We calculate the minimum direct gap, electron affinity and ionisation energy of 9 films with (11-20) faces with rSCAN in VASP and collect the values in the table below. All structures were relaxed with PBEsol before these calculations.

```
crystal,crystal structure,film,minimum direct gap (eV),electron affinity (eV),ionisation energy (eV)
Ge2SnTe2Se(11-20),P3m1,8.4 Å,0.84,4.07,4.8
B2SbAs(11-20),R3m,7.1 Å,1.03,4.67,5.2
Al2SbP(11-20),R3m,10.3 Å,1.05,4.62,5.2
CdHgTeS(11-20),–,"8 Å, Te at the surface",1.75,3.96,5.7
In2CS(11-20),P3m1,3.8 Å,1.75,4.00,5.3
CaPbS2(11-20),R-3m,8.1 Å,2.21,2.51,4.6
MgZnO2(11-20),P3m1,9.8 Å,2.59,3.46,6.0
Al2O3(11-20),R-3,9.6 Å,4.25,3.47,7.7
RbKCl2(11-20),R-3m,11.3 Å,5.03,1.03,6.1
```

The minimum direct gap peaks at 5.03 eV for RbKCl2(11-20) and bottoms out at 0.84 eV for Ge2SnTe2Se(11-20). The table shows a tendency for the minimum direct gap to decrease as the electron affinity increases. Al2O3(11-20) and CaPbS2(11-20) go against this tendency: Al2O3(11-20) has the larger electron affinity (3.47 eV against 2.51 eV), yet its minimum direct gap is larger (4.25 eV against 2.21 eV).